**Calculated volume per atom and minimum direct gap for crystals of space group Cmmm**

The volume per atom and minimum direct gap of 12 crystals of space group Cmmm were computed in VASP 6.6.1 at the r2SCAN level and are listed here. The mean atomic mass is not a calculated result but follows from the formula.

```
crystal	volume per atom (Å³)	mean atomic mass (u)	minimum direct gap (eV)
Ti2SnPb3O9	12.713	65.34	2.77
Sc5InN6	11.685	35.30	0.91
Zr2HfPb3O9	14.290	75.10	2.89
TaAlO4	10.331	45.32	2.33
BaCa2Ti3O9	11.913	33.67	2.50
SnPb7Se4S4	27.627	125.83	0.20
TiC3O8	8.891	17.66	1.58
YSc2GaN4	11.781	38.07	0.90
WSO6	11.897	38.99	1.32
SiGe3O8	8.942	31.16	3.11
ZrHf2Pb3O9	14.143	80.92	2.92
Mg3SnO4	11.194	31.95	1.22
```

The largest volume per atom in the table belongs to SnPb7Se4S4, at 27.627 Å³, and the smallest to TiC3O8, at 8.891 Å³. In most pairs, the crystal with the higher mean atomic mass also has the larger volume per atom. The tendency fails for TaAlO4 and BaCa2Ti3O9. Although TaAlO4 has the higher mean atomic mass, 45.32 u against 33.67 u, its volume per atom of 10.331 Å³ is smaller than the 11.913 Å³ of BaCa2Ti3O9.